Table of formation energy, density and mean nearest-neighbour distance for crystals of two elements

I calculated the formation energy, density and mean nearest-neighbour distance of 8 crystals of two elements with OFR2 in VASP, and the table below lists the results. Mean atomic masses follow from the formulas and are given here only for comparison.

| crystal | mean atomic mass (u) | formation energy (eV/atom) | density (g/cm³) | mean nearest-neighbour distance (Å) |
|---|---|---|---|---|
| ScTa5 (P-62m) | 158.28 | 0.3014 | 13.96 | 2.92 |
| TaNb (R-3m) | 136.93 | 0.1156 | 12.47 | 2.82 |
| Ti2Ta (Cmcm) | 92.23 | 0.0900 | 8.84 | 2.77 |
| AuSn (CsCl type) | 157.84 | 0.0328 | 12.33 | 3.02 |
| V3Co (Pm-3n) | 52.94 | -0.2149 | 7.23 | 2.37 |
| Ti3Sn (Pm-3n) | 65.58 | -0.3116 | 6.20 | 2.68 |
| Nb3Sb (Pm-3n) | 100.12 | -0.3326 | 9.20 | 2.70 |
| PbTe (NiAs type) | 167.40 | -0.4253 | 8.15 | 3.25 |

As a rule, a higher mean atomic mass goes with a larger mean nearest-neighbour distance in this table. Compare ScTa5 with AuSn: the first has the higher mean atomic mass (158.28 u against 157.84 u) and still the smaller mean nearest-neighbour distance (2.92 Å against 3.02 Å). The mean nearest-neighbour distance ranges from 2.37 Å for V3Co to 3.25 Å for PbTe.